Crystals that contain niobium: Young's modulus, Debye temperature, bulk modulus and formation energy

Below are the Young's modulus, Debye temperature, bulk modulus and formation energy for 14 crystals that contain niobium, calculated with PET-MAD-S 1.6 as implemented in UPET.

| crystal | Young's modulus (GPa) | elastic Debye temperature (K) | bulk modulus (GPa) | formation energy (eV/atom) |
|---|---|---|---|---|
| TaNbTeC (Imm2) | 223 | 381 | 145.53 | −0.083 |
| Nb4WMo3 (I4/mmm) | 157 | 311 | 149.66 | −0.068 |
| NbMo (Imma) | 158 | 329 | 151.08 | −0.084 |
| TaNbMo2 (P2/m) | 170 | 308 | 154.31 | −0.067 |
| TaNb3As3P (P1) | 230 | 416 | 159.10 | −0.824 |
| TiTa2Nb2Ru5 (P4/mmm) | 140 | 280 | 180.12 | −0.421 |
| NbV8MoSi6 (I-42m) | 281 | 607 | 186.34 | −0.559 |
| ZrNbN2 (P-3m1) | 268 | 540 | 227.98 | −1.547 |
| HfNbN2 (Cm) | 326 | 505 | 231.12 | −1.579 |
| ZrTaNb2N4 (R3m) | 261 | 480 | 238.28 | −1.317 |
| NbRh3 (Cu3Au type) | 340 | 464 | 238.94 | −0.580 |
| NbWSiC (P3m1) | 352 | 524 | 240.99 | −0.287 |
| Ta2NbN3 (P-6m2) | 523 | 618 | 275.78 | −1.358 |
| Nb2V2CN3 (P3m1) | 500 | 822 | 287.06 | −0.971 |

Of all the entries, TaNbMo2 shows the highest formation energy (−0.067 eV/atom) and HfNbN2 the lowest (−1.579 eV/atom). As a rough rule in this table, the formation energy is lower for crystals whose Debye temperature is higher, although not every pair follows it. The trend breaks for NbV8MoSi6 relative to ZrTaNb2N4, where a higher Debye temperature (607 K rather than 480 K) comes with a formation energy that is higher, namely −0.559 eV/atom rather than −1.317 eV/atom. NbV8MoSi6 and Ta2NbN3 have nearly the same Debye temperature (607 K and 618 K), yet their formation energy differs clearly, at −0.559 eV/atom and −1.358 eV/atom. Splitting the table, the 5 crystals that contain nitrogen come to a mean formation energy of −1.354 eV/atom, and the others to −0.330 eV/atom.